We calculated the volume per atom and density for 14 crystals of space group R-3m and collected the results in the table below. The method was LDA, and the program was Quantum ESPRESSO 7.5. The mean atomic mass in the table was not a result of the calculations. It followed directly from the chemical formula.

| crystal | volume per atom (Å³) | mean atomic mass (u) | density (g/cm³) |
|---|---|---|---|
| Ba2PCl | 32.70 | 85 | 4.33 |
| Ba2SbCl | 36.17 | 108 | 4.96 |
| Ti2CN | 9.38 | 30 | 5.39 |
| Mo2As2O | 19.13 | 72 | 6.21 |
| TlSbTe2 | 31.18 | 145 | 7.74 |
| Hf2PC | 14.43 | 100 | 11.50 |
| KLaTe2 | 35.95 | 108 | 5.00 |
| Rh | 13.31 | 103 | 12.84 |
| Hf2BC | 12.68 | 95 | 12.44 |
| GaGeTe | 26.38 | 90 | 5.66 |
| NaICl2 | 27.25 | 55 | 3.36 |
| Ba2AsCl | 33.69 | 96 | 4.74 |
| MnW3 | 14.32 | 152 | 17.58 |
| LiSbTe2 | 26.51 | 96 | 6.01 |

The largest volume per atom in the table belonged to Ba2SbCl, with 36.17 Å³, and the smallest to Ti2CN, with 9.38 Å³. The volume per atom and the density tended to move in opposite directions. Crystals whose volume per atom was larger mostly had a density that was lower. The trend did not hold for every pair. TlSbTe2 had the larger volume per atom (31.18 Å³ against 9.38 Å³), yet its density (7.74 g/cm³) was higher than that of Ti2CN (5.39 g/cm³). We found that TlSbTe2 had both the larger volume per atom and the higher density. The heavier atoms of TlSbTe2 accounted for this: their mean mass was 145 u, compared with 30 u for Ti2CN. Dividing mean atomic mass by volume per atom gives density, so the mass difference decided the result. The volume per atom increased steadily along the series Ba2PCl 32.70 Å³, Ba2AsCl 33.69 Å³, Ba2SbCl 36.17 Å³, where one element went down its group of the periodic table. Among the crystals, 3 contain carbon. Their mean volume per atom was 12.16 Å³, while the others had a mean volume per atom of 26.96 Å³. We compared Hf2PC and MnW3, which had nearly the same volume per atom: 14.43 Å³ and 14.32 Å³. Their density came out clearly different, at 11.50 g/cm³ and 17.58 g/cm³.